The table below lists the surface energy, density of states near the Fermi level and work function of 18 films with (110) faces that contain tantalum, all calculated with PBE in CP2K.

| crystal | crystal structure | film | surface energy (J/m²) | DOS within 0.2 eV of the Fermi level (states/eV per atom) | work function (eV) |
|---|---|---|---|---|---|
| TaVC2(110) | P4/mmm | 8.7 Å | 1.5 | 0.6 | 3.913 |
| TiTaNbC3(110) | I4mm | 6.7 Å | 1.5 | 0.2 | 3.695 |
| TiTaC2(110) | P4/mmm | 6.6 Å | 1.6 | 0.3 | 3.714 |
| TaNbC2(110) | P4/mmm | 11.1 Å | 1.6 | 0.4 | 3.721 |
| Hf2Ta3C5(110) | I4/mmm | 6.8 Å | 1.6 | 0.2 | 3.631 |
| Sc2Ta2GaAs(110) | F222 | 9.1 Å | 1.7 | 0.6 | 3.732 |
| TaAlNiRu(110) | P4mm | 8.6 Å | 1.9 | 0.7 | 4.575 |
| TiTaSi4(110) | F222 | 4.2 Å | 2.0 | 0.7 | 4.163 |
| Ta2AlCu(110) | Pmmm | 9.3 Å | 2.1 | 0.8 | 4.709 |
| TaNb3(110) | Fm-3m | 7.0 Å | 2.2 | 1.4 | 4.891 |
| TiTaRu2(110) | P4/mmm | 4.4 Å | 2.2 | 0.8 | 4.439 |
| Ta(110) | bcc | 21.1 Å | 2.4 | 1.3 | 4.941 |
| HfTaSi(110) | Fmmm | 8.9 Å | 2.4 | 0.8 | 3.937 |
| TaAlRu2(110) | P4/mmm | 8.8 Å | 2.4 | 0.6 | 4.791 |
| TaNbMo2(110) | Heusler | 4.5 Å | 2.7 | 1.4 | 4.451 |
| Ta3Co2Mo(110) | Fmm2 | 8.6 Å | 2.8 | 1.1 | 4.359 |
| TaW(110) | CsCl type | 11.5 Å | 2.9 | 0.8 | 4.897 |
| Ta2W2Mo(110) | I4mm | 9.1 Å | 2.9 | 0.7 | 4.775 |

A tendency can be seen for the surface energy to be higher in crystals whose work function is larger. Against this trend, TaNb3(110) has a larger work function than Ta3Co2Mo(110) (4.891 eV and 4.359 eV), but a surface energy that is lower, 2.2 J/m² as opposed to 2.8 J/m².

In the comparison of TaAlNiRu(110) with HfTaSi(110), the tendency is broken once more. Here TaAlNiRu(110) has the larger work function of the two, at 4.575 eV against 3.937 eV, whereas its surface energy of 1.9 J/m² is lower than the 2.4 J/m² of HfTaSi(110). TaNb3(110) and TaW(110) have nearly the same work function, 4.891 eV and 4.897 eV, but clearly different surface energy, 2.2 J/m² and 2.9 J/m².